**Results for crystals that contain tantalum: band gaps**

Below are calculated band gaps for 10 crystals that contain tantalum. The values come from HSEsol calculations run in the unnamed code. The structures used here come from an earlier relaxation with PBE. Unlike the other columns, the mean atomic mass does not come from the calculations but from the formula.

| crystal | structure | band gap (eV) | mean atomic mass (u) |
|---|---|---|---|
| LuTaP2Cl2 | R-3m | 0.00 | 81 |
| LiTaO3 | Pnma | 3.95 | 47 |
| TaN | rock salt | 0.00 | 97 |
| TaWO4 | P-42_1m | 0.00 | 71 |
| Ca2TaTlO6 | P4/mmm | 1.04 | 56 |
| TaSbO5 | I4mm | 3.43 | 55 |
| LuTaO4 | P2/c | 5.91 | 70 |
| Li7TaO6 | R3 | 5.95 | 23 |
| LuTaO4 | P1 | 4.72 | 70 |
| K4TaSbO6 | P3 | 4.08 | 46 |

Where the band gap is larger, the mean atomic mass is usually lower. LuTaO4 (P2/c) and LiTaO3 do not follow this: LuTaO4 (P2/c) has the larger band gap (5.91 eV against 3.95 eV), but its mean atomic mass is higher (70 u against 47 u). A similar band gap does not imply a similar mean atomic mass: LuTaO4 (P2/c) has 5.91 eV and 70 u, Li7TaO6 has 5.95 eV and 23 u.